# Table of distance to the site's neighbours, density of states near the Fermi level and maximum atomic spin moment, point defects in crystals that contain boron

Listed here are 6 point defects in crystals that contain boron together with their distance to the site's neighbours, density of states near the Fermi level and maximum atomic spin moment, each calculated with PBEsol in the unnamed code.

```
crystal  crystal structure                      defect  mean distance to neighbours (Å)  DOS within 0.4 eV of the Fermi level (states/eV per atom)  max. spin moment of an atom (μB)
Co2B                I4/mcm  Ni-doped, cell of 24 atoms                           2.4357                                                      1.042                              1.02
Fe2B                I4/mcm                      25% Mn                           2.4503                                                      0.969                              1.59
Fe6Ge2B              P-62m  Si-doped, cell of 27 atoms                           2.3965                                                      0.678                              2.25
Fe2NiB3               Cmcm                    12.5% Mn                           2.1120                                                      0.601                              1.31
FeNiB2               I-4m2                      25% Cu                           2.2340                                                      0.536                              0.62
CoMo3B3               Cmcm  Mn-doped, cell of 42 atoms                           2.0724                                                      0.504                              0.64
```

Crystals with a larger distance to the site's neighbours tend to have a higher density of states near the Fermi level as well. Fe2B with 25% Mn and Ni-doped Co2B run against this tendency. Fe2B with 25% Mn has the larger distance to the site's neighbours of the two (2.4503 Å against 2.4357 Å), yet its density of states near the Fermi level is lower (0.969 states/eV per atom against 1.042 states/eV per atom). Of the crystals in the table, Fe2B with 25% Mn has the largest distance to the site's neighbours (2.4503 Å) and Mn-doped CoMo3B3 the smallest (2.0724 Å).